**Basal-plane phonon-limited resistivity at 300 K and Drude plasma energy of crystals of two elements: calculated values**

The table below gives the basal-plane phonon-limited resistivity at 300 K and Drude plasma energy of 9 crystals of two elements, calculated with PBEsol in the unnamed plane-wave code.

```json
[
  {"crystal": "AuPt", "structure": "P4/nmm", "basal-plane phonon-limited resistivity at 300 K (μΩ cm)": 9.51, "Drude plasma energy (eV)": 5.81},
  {"crystal": "CoTe", "structure": "NiAs type", "basal-plane phonon-limited resistivity at 300 K (μΩ cm)": 17.34, "Drude plasma energy (eV)": 4.87},
  {"crystal": "HfAl3", "structure": "I4/mmm", "basal-plane phonon-limited resistivity at 300 K (μΩ cm)": 9.64, "Drude plasma energy (eV)": 4.83},
  {"crystal": "CaPd5", "structure": "P6/mmm", "basal-plane phonon-limited resistivity at 300 K (μΩ cm)": 19.24, "Drude plasma energy (eV)": 5.08},
  {"crystal": "Ta2Si", "structure": "I4/mcm", "basal-plane phonon-limited resistivity at 300 K (μΩ cm)": 45.37, "Drude plasma energy (eV)": 3.37},
  {"crystal": "IrRu", "structure": "WC type", "basal-plane phonon-limited resistivity at 300 K (μΩ cm)": 8.20, "Drude plasma energy (eV)": 8.12},
  {"crystal": "Al2Ni", "structure": "P-3m1", "basal-plane phonon-limited resistivity at 300 K (μΩ cm)": 7.23, "Drude plasma energy (eV)": 6.28},
  {"crystal": "TiCu", "structure": "P4/nmm", "basal-plane phonon-limited resistivity at 300 K (μΩ cm)": 15.22, "Drude plasma energy (eV)": 4.46},
  {"crystal": "HfN", "structure": "NiAs type", "basal-plane phonon-limited resistivity at 300 K (μΩ cm)": 25.15, "Drude plasma energy (eV)": 5.44}
]
```

Of the crystals in the table, IrRu has the highest Drude plasma energy, at 8.12 eV, and Ta2Si has the lowest Drude plasma energy, at 3.37 eV. There is a general tendency for the basal-plane phonon-limited resistivity at 300 K to be lower where the Drude plasma energy is higher. For HfN and HfAl3 the tendency is reversed. The Drude plasma energy is 5.44 eV for HfN and 4.83 eV for HfAl3, while the basal-plane phonon-limited resistivity at 300 K is 25.15 μΩ cm and 9.64 μΩ cm, so that the basal-plane phonon-limited resistivity at 300 K of HfN is higher despite its higher Drude plasma energy. The tendency does not hold for CaPd5 and TiCu either. Of these two, CaPd5 has the higher Drude plasma energy (5.08 eV versus 4.46 eV), and yet its basal-plane phonon-limited resistivity at 300 K of 19.24 μΩ cm is higher than that of TiCu, which is 15.22 μΩ cm.